**Results for fluorine-doped crystals that contain oxygen: distance to the site's neighbours and change in volume per atom**

Here we collect 6 fluorine-doped crystals that contain oxygen and their distance to the site's neighbours and change in volume per atom. Every value was calculated with r2SCAN, using GPAW.

```
crystal  crystal structure                     defect  mean distance to neighbours (Å)  change in volume (%)
HfO2                P2_1/c  F-doped, cell of 24 atoms                           2.2926                  1.08
Zr3TiO8              I-42m  F-doped, cell of 24 atoms                           2.2705                  1.41
GeSn3O8               Pmmm  F-doped, cell of 24 atoms                           2.1662                  3.12
IrO2              P4_2/mnm  F-doped, cell of 24 atoms                           2.0766                  1.11
MgSiO3                 R3c  F-doped, cell of 40 atoms                           2.0631                  4.01
Al6O                  R-3m  F-doped, cell of 28 atoms                           1.9642                  1.02
```

There is no clear pattern linking the distance to the site's neighbours to the change in volume per atom in this table. In terms of change in volume per atom, F-doped Al6O sits at the low end with 1.02 % and F-doped MgSiO3 at the high end with 4.01 %.